Values for heat capacity at 300 K and volume per atom of 11 crystals of the WC type come from PBEsol calculations run in Quantum ESPRESSO.

```
crystal  isobaric heat capacity at 300 K (J/(K·mol of atoms))  volume per atom (Å³)
WN                                                         21                10.078
TaN                                                        19                10.625
NbN                                                        18                10.644
WP                                                         22                14.252
TiS                                                        21                14.300
VSe                                                        23                14.942
TaP                                                        22                15.460
NbP                                                        22                15.570
HfS                                                        22                16.642
CdPt                                                       25                16.710
NbAs                                                       23                17.180
```

NbAs has the largest volume per atom (17.180 Å³), WN the smallest (10.078 Å³). A higher heat capacity at 300 K usually goes with a larger volume per atom.

An exception: VSe has a higher heat capacity at 300 K than HfS (23 J/(K·mol of atoms), 22 J/(K·mol of atoms)), and still its volume per atom is smaller (14.942 Å³, 16.642 Å³). The volume per atom grows steadily down the group: NbN 10.644 Å³, NbP 15.570 Å³, NbAs 17.180 Å³.